**Comparing surface energy and mean nearest-neighbour distance among films that contain oxygen**

The table summarizes CHGNet 0.3.0+D3(BJ) results from the chgnet package for the surface energy and mean nearest-neighbour distance of 8 films that contain oxygen.

```
crystal        crystal structure    film  surface energy (J/m²)  mean nearest-neighbour distance (Å)
ZrHfO4(010)                 Pmmn   7.1 Å                   1.15                                2.032
ScInO3(100)                 C2/m   5.8 Å                   0.95                                2.109
Cd2SnO4(010)                Pbam  14.9 Å                   0.96                                2.134
Sr2NiWO6(100)               I4/m  11.2 Å                   1.38                                2.017
LuTiClO3(100)               C2/m   4.8 Å                   0.88                                2.039
TaAlO4(001)                 P2/c   9.8 Å                   1.45                                1.867
CdSe2O5(001)                C2/c   7.8 Å                   0.31                                1.781
HfTiO4(001)                 C2/m  12.9 Å                   0.68                                1.902
```

The largest mean nearest-neighbour distance in the table belongs to Cd2SnO4(010) (2.134 Å), and the smallest to CdSe2O5(001) (1.781 Å). Knowing the mean nearest-neighbour distance of a crystal here tells us little about its surface energy.